The minimum optical phonon frequency, density and mean nearest-neighbour distance of crystals of two elements

What follows is a table of 13 crystals of two elements, each given with its minimum optical phonon frequency, density and mean nearest-neighbour distance. None of these figures was measured: they come from calculations with PBEsol+D3(BJ), carried out in SIESTA.

```
crystal     structure  min. optical phonon at Γ (cm⁻¹)  density (g/cm³)  mean nearest-neighbour distance (Å)
Mg3Sb2          P-3m1                               81              4.2                               2.8521
GaAs         wurtzite                               53              5.3                               2.4427
K2S      antifluorite                              140              2.0                               3.1240
InAs         wurtzite                               37              5.6                               2.6258
CO2          P4_12_12                              162              3.3                               1.3795
GaN          wurtzite                              128              6.1                               1.9425
Mg2Si    antifluorite                              290              2.1                               2.7216
Li2S     antifluorite                              372              1.7                               2.4238
Bi3Sb             R3m                               59              9.7                               3.0364
Na2S     antifluorite                              214              2.0                               2.7760
MgI2             R-3m                               71              4.8                               2.8960
GaSb         wurtzite                               35              5.7                               2.6304
InP          wurtzite                               47              4.8                               2.5357
```

The spread in minimum optical phonon frequency is bounded by GaSb, at 35 cm⁻¹, and Li2S, at 372 cm⁻¹. The table points to an inverse tendency: the minimum optical phonon frequency mostly declines as the density grows. The trend fails for GaN against InP: GaN leads in density (6.1 g/cm³ against 4.8 g/cm³), but its minimum optical phonon frequency is higher (128 cm⁻¹ against 47 cm⁻¹). Also at odds with the trend are Bi3Sb and InAs. The density of Bi3Sb, 9.7 g/cm³, is higher than that of InAs, 5.6 g/cm³, whereas the minimum optical phonon frequency of Bi3Sb, 59 cm⁻¹, is higher than the 37 cm⁻¹ found for InAs.